## Computed band gap, mean nearest-neighbour distance and surface energy of films that contain indium

For 12 films that contain indium, the band gap, mean nearest-neighbour distance and surface energy given below were calculated with PBEsol using Quantum ESPRESSO 7.5.

| crystal | crystal structure | film | band gap (eV) | mean nearest-neighbour distance (Å) | surface energy (J/m²) |
|---|---|---|---|---|---|
| InN(001) | rock salt | 11.6 Å | 0.00 | 2.305 | 0.927 |
| GaInP2(11-20) | P3m1 | 8.0 Å | 1.62 | 2.377 | 0.618 |
| In5As3P2(11-20) | R3m | 8.5 Å | 0.99 | 2.571 | 0.574 |
| AlInO3(010) | Cc | 6.1 Å | 2.12 | 1.786 | 1.276 |
| Sc2AlIn2N5(100) | C2/m | 9.1 Å | 0.00 | 2.109 | 2.630 |
| GaIn2AsP2(010) | Imm2 | 6.1 Å | 0.39 | 2.452 | 0.766 |
| In2SbAs(010) | Cm | 20.1 Å | 0.30 | 2.678 | 0.486 |
| Al3In2As3P2(11-20) | R3m | 4.1 Å | 1.83 | 2.389 | 0.594 |
| In3SbP2(010) | Imm2 | 19.3 Å | 0.31 | 2.583 | 0.676 |
| Sc2InN3(100) | C2/m | 13.6 Å | 0.73 | 2.219 | 1.063 |
| In2O3(100) | Pbcn | 4.0 Å | 0.98 | 2.096 | 1.217 |
| Li5In4(11-20) | P-3m1 | 9.4 Å | 0.00 | 2.851 | 0.698 |

The mean nearest-neighbour distance and the surface energy tend to move in opposite directions: a larger mean nearest-neighbour distance usually means a lower surface energy. Li5In4(11-20) and In5As3P2(11-20) go against this tendency: Li5In4(11-20) has the larger mean nearest-neighbour distance (2.851 Å against 2.571 Å), yet its surface energy, 0.698 J/m², is higher than that of In5As3P2(11-20), 0.574 J/m².